Below are 9 crystals of space group F-43m that contain selenium with their lattice parameter a and density, calculated with PET-OMat-S using UPET. The mean atomic mass is not a calculated result. It follows from the formula.

| crystal | mean atomic mass (u) | a (Å) | density (g/cm³) |
|---|---|---|---|
| CaMgSc4Se8 | 62.57 | 11.42 | 3.9 |
| BaSeO4 | 46.72 | 7.73 | 4.0 |
| Al4FeHgSe8 | 71.15 | 10.83 | 5.2 |
| Cr4AlCuSe8 | 66.45 | 10.52 | 5.3 |
| AlMo4Se8 | 80.20 | 10.27 | 6.4 |
| InMo4Se8 | 86.95 | 10.42 | 6.6 |
| GaMo4Se8 | 83.48 | 10.28 | 6.6 |
| Ta4GaSe8 | 109.64 | 10.51 | 8.2 |
| FeCuIr4Se8 | 108.57 | 10.46 | 8.8 |

Sorting by lattice parameter a leaves the density scattered without a visible pattern.